Each row of the table is one of 18 films with (11-20) faces that contain tellurium, with its electron affinity, ionisation energy and minimum direct gap as obtained from PBE0@PBE calculations in GPAW. Before these calculations, the structures had been relaxed with a different method, PBE.

```
crystal             crystal structure    film  electron affinity (eV)  ionisation energy (eV)  minimum direct gap (eV)
Zn2TeSe(11-20)                    R3m   4.2 Å                   2.681                   6.626                      3.9
Mg3TeSeS(11-20)                  P3m1   8.6 Å                   2.843                   6.614                      3.8
MgZnCdTe3(11-20)                 P3m1   4.5 Å                   2.738                   6.501                      3.8
Cd2TeSe(11-20)                   P3m1   4.5 Å                   3.032                   6.626                      3.6
ZnCdTe2(11-20)                    R3m   4.5 Å                   2.753                   6.304                      3.6
Zn3TeSeS(11-20)                  P3m1   6.1 Å                   3.106                   6.623                      3.5
SrCaTeS(11-20)                    R3m   8.8 Å                   1.804                   5.299                      3.5
MgZnTe2(11-20)                   P3m1  13.4 Å                   3.058                   6.400                      3.3
MgCdTe2(11-20)                    R3m  13.9 Å                   3.358                   6.388                      3.0
BeCdTeSe(11-20)                  P3m1  12.5 Å                   3.355                   6.340                      3.0
Cd2TeS(11-20)                     R3m   8.9 Å                   3.671                   6.425                      2.8
CdTe(11-20)                  wurtzite  11.7 Å                   3.477                   6.196                      2.7
Cd3Te2Se(11-20)                  P3m1   9.2 Å                   3.646                   6.296                      2.6
ZnCd3Te2Se2(11-20)               P3m1  11.1 Å                   3.643                   6.227                      2.6
MgHgTeSe(11-20)                   R3m  13.5 Å                   3.812                   6.073                      2.3
SnPbTeSe(11-20)                   R3m   6.7 Å                   3.605                   5.075                      1.8
SnPbTeS(11-20)                    R3m   6.6 Å                   3.609                   5.032                      1.7
GeTe(11-20)                       R3m  10.6 Å                   3.818                   5.444                      1.6
```

The largest electron affinity in the table belongs to GeTe(11-20) (3.818 eV), and the smallest to SrCaTeS(11-20) (1.804 eV). The electron affinity mostly runs against the minimum direct gap, so that a larger minimum direct gap tends to come with a smaller electron affinity. One exception is Mg3TeSeS(11-20) compared with SrCaTeS(11-20): its minimum direct gap is larger, 3.8 eV against 3.5 eV, but its electron affinity of 2.843 eV is larger than the 1.804 eV of SrCaTeS(11-20).